Crystals of three elements: calculated elastic constant C12 and volume per atom

Listed below are 9 crystals of three elements, each with its elastic constant C12 and volume per atom as calculated with PBEsol in the unnamed code.

```
crystal	structure	C12 (GPa)	volume per atom (Å³)
KGdTe2	R-3m	15.19	34.9
KDyTe2	R-3m	15.84	34.4
KLuTe2	R-3m	16.11	33.2
Li2PbF6	P321	31.85	12.1
Li2NbF6	P-31m	34.11	10.8
TiSiO4	F-43m	105.06	20.5
SrTiO3	R3m	107.09	11.8
NbSi3C4	P3m1	114.89	11.2
TiIn3C3	P6_3/mmc	135.37	15.0
```

At the top of the range in elastic constant C12 stands TiIn3C3 with 135.37 GPa, while KGdTe2, with 15.19 GPa, sits at the bottom. As a rule, the elastic constant C12 tends to be lower where the volume per atom is larger.

For TiIn3C3, the volume per atom of 15.0 Å³ exceeds the 10.8 Å³ of Li2NbF6, yet its elastic constant C12 is higher, 135.37 GPa against 34.11 GPa, contrary to the trend. The 3 crystals that contain titanium have a mean elastic constant C12 of 115.84 GPa, the others one of 38.00 GPa.